Calculated elastic constant C11, elastic constant C44 and density of crystals of two elements

For 6 crystals of two elements, we calculated the elastic constant C11, elastic constant C44 and density with r2SCAN, using VASP. The results are collected in the table below.

| crystal | C11 (GPa) | C44 (GPa) | density (g/cm³) |
|---|---|---|---|
| NiO (R-3m) | 350.7 | 118.89 | 6.88 |
| InN (zinc blende) | 177.2 | 84.41 | 6.83 |
| InAu (NiAs type) | 87.9 | 34.95 | 11.55 |
| WS3 (ReO3 type) | 229.5 | 25.83 | 4.60 |
| WSe3 (ReO3 type) | 178.0 | 18.93 | 5.92 |
| SrBr2 (fluorite) | 63.9 | 6.18 | 4.04 |

As a rule, the elastic constant C44 tends to be higher where the density is higher. An example that does not fit is InAu, whose density (11.55 g/cm³) is higher than that of NiO (6.88 g/cm³), although its elastic constant C44 (34.95 GPa) is lower than that of NiO (118.89 GPa). Of all entries, InAu has the highest density (11.55 g/cm³), while SrBr2 has the lowest (4.04 g/cm³).